### Computed mean nearest-neighbour distance and density across crystals that contain carbon

The table lists mean nearest-neighbour distance and density for 16 crystals that contain carbon, calculated with LDA in CP2K 2026.2. The formula alone fixes the mean atomic mass, so no calculation enters that column.

```
crystal	mean nearest-neighbour distance (Å)	mean atomic mass (u)	density (g/cm³)
GeSn6C (Pm)	2.395	100	6.25
Zr2CN (Pnnm)	2.281	52	7.21
Si2Ge3Pb2C (Cmm2)	2.236	88	6.81
MgSc2C2 (P-6m2)	2.158	28	3.09
Cr4GaInC2 (P-6m2)	2.128	52	7.72
Zr2Al4C5 (R-3m)	2.064	32	4.59
Si4C (R-3m)	2.060	25	2.69
Sb6C5O5 (Cm)	1.984	54	6.45
YC2 (P6/mmm)	1.964	38	6.66
Si4GeC3 (P-4m2)	1.942	28	3.82
Si3C (C2/m)	1.933	24	2.76
Si3C5 (P-43m)	1.721	18	3.37
Sn2CO6 (C2)	1.620	38	5.42
MgAg2C2O6 (R-3)	1.545	33	5.13
SnCO4 (P4/nbm)	1.537	32	6.48
Mn2FeC6N6 (P-31m)	1.357	21	2.87
```

- A higher density mostly goes with a higher mean atomic mass.
- Exceptions exist, among them Zr2CN and GeSn6C. The density of Zr2CN is higher (7.21 g/cm³ versus 6.25 g/cm³), while its mean atomic mass is lower (52 u versus 100 u).
- The volume per atom explains why GeSn6C is less dense than Zr2CN despite its heavier atoms. It reaches 26.47 Å³ for GeSn6C and only 12.01 Å³ for Zr2CN. Density is mean atomic mass divided by this volume, so the volume difference decides the result.
- Of all entries, Cr4GaInC2 has the highest density, 7.72 g/cm³, and Si4C the lowest, 2.69 g/cm³.
- Splitting the table gives a mean density of 3.89 g/cm³ for the 5 crystals that contain silicon and 5.62 g/cm³ for the rest.